## Computed maximum atomic spin moment and degree of spin polarisation near the Fermi level for crystals that contain nickel

For 8 crystals that contain nickel, maximum atomic spin moment and degree of spin polarisation near the Fermi level were calculated with PW91, using FLEUR. The results are tabulated below. All structures were relaxed with PBE before these calculations. Mean atomic mass is not a calculated result. It follows from the formula.

| crystal | max. spin moment of an atom (μB) | mean atomic mass (u) | degree of spin polarisation (%) |
|---|---|---|---|
| TiAlCoNi (P4mm) | 0.656 | 48 | 6.74 |
| Fe3Ni2 (Immm) | 2.668 | 57 | 51.71 |
| Fe2Co3Ni2 (I4mm) | 2.525 | 58 | 59.95 |
| FeCoNi2 (Cmmm) | 2.720 | 58 | 60.10 |
| Fe2Co7Ni (P3m1) | 2.406 | 58 | 58.57 |
| FeNi2Pt (P3m1) | 2.779 | 92 | 67.29 |
| Ni3Pt (Cu3Au type) | 0.739 | 93 | 66.82 |
| NiAgAuPd (Cm) | 0.462 | 117 | 59.57 |

Crystals with a higher degree of spin polarisation near the Fermi level mostly have a higher mean atomic mass as well. FeCoNi2 and NiAgAuPd go against this tendency. FeCoNi2 has the higher degree of spin polarisation near the Fermi level (60.10 % against 59.57 %), yet its mean atomic mass is lower: 58 u against 117 u.